### Calculated elastic constant C33 and elastic constant C13 of crystals of space group P-62m

Using the unnamed code with PBEsol, elastic constant C33 and elastic constant C13 were computed for 11 crystals of space group P-62m, and these values make up the table below. Keep in mind that the mean atomic mass follows from the formula alone.

| crystal | C33 (GPa) | mean atomic mass (u) | C13 (GPa) |
|---|---|---|---|
| Cs5AgTe3 | 14.4 | 128.36 | -0.37 |
| BaI2 | 32.5 | 130.38 | 19.08 |
| Ca3Ag3AsP2 | 134.8 | 64.52 | 50.57 |
| ScIrAs | 265.4 | 104.03 | 118.90 |
| TiNiSi | 298.6 | 44.88 | 134.49 |
| ZrPdSi | 252.3 | 75.24 | 137.46 |
| TiPdSi | 243.0 | 60.79 | 141.36 |
| TiTaGe | 255.0 | 100.48 | 141.79 |
| Fe6Ge2B | 246.6 | 54.57 | 148.37 |
| Pd5Mo | 398.6 | 104.68 | 155.22 |
| Ta2RuN3 | 754.6 | 84.17 | 178.25 |

The elastic constant C33 ranges from 14.4 GPa for Cs5AgTe3 up to 754.6 GPa for Ta2RuN3. As a rule, though not without exceptions, a higher elastic constant C33 goes together with a higher elastic constant C13 in this table. TiNiSi runs against this trend. Its elastic constant C33 is higher than that of Fe6Ge2B (298.6 GPa against 246.6 GPa), yet its elastic constant C13 is lower (134.49 GPa against 148.37 GPa). Another exception appears with ScIrAs and TiPdSi: ScIrAs has the higher elastic constant C33 (265.4 GPa against 243.0 GPa), yet its elastic constant C13 is lower than that of TiPdSi (118.90 GPa against 141.36 GPa).